Films with (11-20) faces compared by minimum direct gap and electron affinity

Below you'll find minimum direct gap and electron affinity for 14 films with (11-20) faces. These are calculated values (PBEsol, run in GPAW 26.7.0).

| crystal | crystal structure | film | minimum direct gap (eV) | electron affinity (eV) |
|---|---|---|---|---|
| Na4H2ClF(11-20) | – | 7 Å, F at the surface | 2.9 | 1.05 |
| KNaF2(11-20) | R-3m | 3.5 Å | 5.0 | 1.05 |
| NaScO2(11-20) | R-3m | 7.9 Å | 3.0 | 1.49 |
| CsLuS2(11-20) | P6_3/mmc | 7.9 Å | 2.5 | 1.74 |
| KMgAs(11-20) | P6_3mc | 6.7 Å | 0.8 | 3.04 |
| Mg4TeSeS2(11-20) | P3m1 | 8.4 Å | 2.5 | 3.35 |
| Cd2SnTeSe2(11-20) | P3m1 | 4.2 Å | 2.0 | 3.42 |
| AlCuTe2(11-20) | R-3m | 4.0 Å | 1.9 | 3.46 |
| SiGe3(11-20) | P3m1 | 11.8 Å, H-capped | 1.1 | 3.53 |
| ZnCdTe2(11-20) | R3m | 8.8 Å | 1.6 | 3.64 |
| GaP(11-20) | wurtzite | 3.8 Å | 2.0 | 3.76 |
| VGaC2(11-20) | R3m | 6.5 Å | 0.7 | 3.91 |
| AlBP2(11-20) | R3m | 3.5 Å | 1.6 | 4.15 |
| GaInAsN(11-20) | – | 7 Å, As at the surface | 0.5 | 4.27 |

The largest minimum direct gap here belongs to KNaF2(11-20), at 5.0 eV. The smallest minimum direct gap belongs to GaInAsN(11-20), at 0.5 eV. Crystals with a larger minimum direct gap mostly have a smaller electron affinity, though not in every case. It doesn't hold for GaP(11-20) and KMgAs(11-20). With 2.0 eV against 0.8 eV, GaP(11-20) has the larger minimum direct gap of the two, yet its electron affinity (3.76 eV) is larger than that of KMgAs(11-20) (3.04 eV). Taking the 3 crystals that contain sodium as one group, their mean minimum direct gap is 3.6 eV, while the other crystals average 1.6 eV.